Table: band gap, electron affinity and ionisation energy for films that contain sulfur

We ran optB88-vdW calculations in CP2K 2026.2 on 11 films that contain sulfur and collected their band gap, electron affinity and ionisation energy in the table below. We did not relax the structures again here. They come from an earlier relaxation with PBEsol.

```
crystal,crystal structure,film,band gap (eV),electron affinity (eV),ionisation energy (eV)
MgZnS2(11-20),R3m,3.9 Å,3.1,3.59,6.705
LiGaS2(010),Pna2_1,11.8 Å,2.8,3.77,6.599
Zn5SeS4(11-20),R3m,3.8 Å,2.8,3.45,6.260
ZnCd4Se3S2(100),Imm2,4.2 Å,2.2,3.76,5.928
BaSrS2(110),–,"8 Å, Ba at the surface",1.9,1.86,3.777
Hf3S2O4(100),–,"8 Å, S at the surface",1.6,5.20,6.811
Zn5TeSe2S2(100),Imm2,6.0 Å,1.4,3.94,5.354
GaInS3(11-20),R3c,12.7 Å,1.4,5.43,6.809
SrSnS2(110),–,"8 Å, Sn at the surface",1.0,4.35,5.400
ZrSnS4(110),Imma,7.7 Å,0.9,5.52,6.389
Cd3Se2S(10-10),P-3m1,6.8 Å,0.4,4.01,4.420
```

On the whole, the band gap goes down as the electron affinity goes up. Expect some exceptions. An exception to watch for is GaInS3(11-20). Its electron affinity of 5.43 eV is above the 4.01 eV of Cd3Se2S(10-10), and still its band gap (1.4 eV) is larger than that of Cd3Se2S(10-10) (0.4 eV). No crystal in the table has an electron affinity above that of ZrSnS4(110) (5.52 eV) or below that of BaSrS2(110) (1.86 eV).